The table lists 6 crystals of space group Pc. For each one it gives the lattice parameter a and effective hole mass. All values were calculated with r2SCAN+rVV10 in VASP.

| crystal | a (Å) | hole mass (mₑ) |
|---|---|---|
| Al4As3P | 6.874 | 0.289 |
| GeSnSeS | 7.729 | 0.833 |
| Li2MnSnS4 | 6.419 | 0.895 |
| Ga4As3P | 6.851 | 0.151 |
| Li2MgSnS4 | 6.424 | 0.815 |
| Li2ZnSnS4 | 6.365 | 0.775 |

The effective hole mass spans from 0.151 mₑ for Ga4As3P to 0.895 mₑ for Li2MnSnS4. Effective hole mass and lattice parameter a seem unrelated in this set of crystals. Neither follows the other in a clear way. The mean effective hole mass is 0.828 mₑ for the 3 crystals that contain lithium. It is 0.424 mₑ for the remaining crystals.